Calculations with PBEsol in VASP 6.6.1 supplied the work function, surface energy, density of states near the Fermi level and net spin moment per atom shown below for 13 films that contain manganese.

```
crystal	crystal structure	film	work function (eV)	surface energy (J/m²)	DOS within 0.2 eV of the Fermi level (states/eV per atom)	net moment per atom (μB)
Mn2Co(001)	Fmmm	12.0 Å	5.0	3.3	1.9	1.6
CaMn2Ge2(100)	I4/mmm	7.9 Å	4.0	1.6	0.6	0.9
CaMnZn2(100)	P4/nmm	8.1 Å	3.0	0.3	0.8	0.0
MnGaFeBi(100)	Pmn2_1	4.1 Å	4.3	1.0	1.0	1.4
Mn2CoNiP2(010)	P2_1/m	3.4 Å	4.6	2.2	0.7	1.2
MnBi(10-10)	NiAs type	3.7 Å	4.2	0.8	0.5	1.8
CsMn2P2(101)	I4/mmm	10.9 Å	3.8	1.0	0.6	0.9
Mn2CoPd(110)	P4/mmm	8.3 Å	4.6	2.2	1.0	2.3
BaMnAu2(110)	P4/mmm	9.7 Å	2.6	0.5	0.7	1.1
MnCoSn2(110)	Heusler	4.4 Å	4.6	0.6	0.9	1.1
MnS2(001)	Fd-3m	7.0 Å	5.5	0.6	0.5	0.9
MnAl(101)	P4/mmm	12.8 Å	4.7	2.0	0.7	1.2
Mn2Fe2Co(100)	C2/m	17.2 Å	4.1	3.2	1.3	1.9
```

Of the crystals listed, Mn2CoPd(110) has the largest net spin moment per atom, at 2.3 μB, and CaMnZn2(100) the smallest, at 0.0 μB. Crystals with a higher surface energy tend to have a larger net spin moment per atom as well, although the relation is not strict.

The tendency does not hold for Mn2CoNiP2(010) and MnBi(10-10). With a surface energy of 2.2 J/m², Mn2CoNiP2(010) exceeds MnBi(10-10) (0.8 J/m²), while its net spin moment per atom of 1.2 μB is smaller than the 1.8 μB of MnBi(10-10). The 5 crystals that contain cobalt have a mean net spin moment per atom of 1.6 μB, against 1.0 μB for the others.